## Overview of work function, mean nearest-neighbour distance and surface energy in films with (110) faces that contain silicon

All 17 films with (110) faces that contain silicon in the table were calculated in the unnamed code with r2SCAN, and the work function, mean nearest-neighbour distance and surface energy given are the resulting values.

```
crystal        crystal structure    film  work function (eV)  mean nearest-neighbour distance (Å)  surface energy (J/m²)
VCoSi(110)          half-Heusler   3.8 Å                 4.4                                2.167                   2.80
TiRu2Si(110)             Heusler  14.7 Å                 4.3                                2.545                   2.70
TiTaSi4(110)                F222   6.2 Å                 4.2                                2.438                   2.58
TiSi2(110)                  Fddd   8.2 Å                 4.0                                2.496                   2.30
MoSi2(110)                I4/mmm  13.5 Å                 4.1                                2.552                   2.29
HfTiSi4(110)                F222   8.4 Å                 4.1                                2.513                   2.20
CoNiSi4(110)                C2/m  10.8 Å                 5.1                                2.276                   2.03
TiNbSi4(110)                F222   4.1 Å                 4.1                                2.456                   2.00
MoSiGe(110)                 I4mm   4.6 Å                 4.2                                2.507                   1.96
TiSiGe(110)                 F222   8.4 Å                 4.0                                2.529                   1.96
FeSi(110)              CsCl type  17.4 Å                 5.0                                2.326                   1.85
CoSi2(110)              fluorite   3.8 Å                 4.8                                2.260                   1.81
RuSi(110)              CsCl type   8.2 Å                 4.9                                2.469                   1.73
IrRuSiGe(110)               P4mm   6.2 Å                 4.9                                2.461                   1.34
NiSi2(110)              fluorite  13.5 Å                 4.7                                2.294                   1.23
ThSi2(110)              I4_1/amd   4.3 Å                 3.6                                2.622                   1.09
Na2CdSi(110)               F-43m   7.4 Å                 2.4                                2.887                   0.48
```

Of all the entries, Na2CdSi(110) comes out with the largest mean nearest-neighbour distance (2.887 Å) and VCoSi(110) with the smallest mean nearest-neighbour distance (2.167 Å). Crystals with a larger mean nearest-neighbour distance mostly show a smaller work function, with some exceptions. This does not hold for TiRu2Si(110) and TiSi2(110). The mean nearest-neighbour distance of TiRu2Si(110) is larger (2.545 Å against 2.496 Å), but its work function of 4.3 eV is larger than the 4.0 eV of TiSi2(110).